**Results for crystals of space group C2/m: mean nearest-neighbour distance and density**

Below: mean nearest-neighbour distance and density for 9 crystals of space group C2/m, as calculated with optB88-vdW in CP2K. Unlike the other columns, the mean atomic mass followed directly from the formula.

| crystal | mean atomic mass (u) | mean nearest-neighbour distance (Å) | density (g/cm³) |
|---|---|---|---|
| Ti3Br4Cl2F6 | 43 | 2.11 | 3.0 |
| SnPS3 | 49 | 2.22 | 3.2 |
| SnPO3 | 40 | 1.71 | 3.9 |
| ZrSn3S8 | 59 | 2.60 | 4.1 |
| Sc3AlN4 | 27 | 2.17 | 4.2 |
| SnPSe3 | 77 | 2.41 | 4.4 |
| SnPTe3 | 106 | 2.63 | 5.0 |
| Hf3TiSe8 | 101 | 2.64 | 6.8 |
| Hg | 201 | 3.44 | 11.0 |

The largest mean nearest-neighbour distance in the table was found for Hg, at 3.44 Å. The smallest mean nearest-neighbour distance was that of SnPO3, at 1.71 Å. In most cases, a crystal with a larger mean nearest-neighbour distance also showed a higher mean atomic mass. ZrSn3S8 and SnPSe3 were one exception. Although ZrSn3S8 had the larger mean nearest-neighbour distance (2.60 Å, against 2.41 Å for SnPSe3), its mean atomic mass of 59 u was lower than the 77 u of SnPSe3.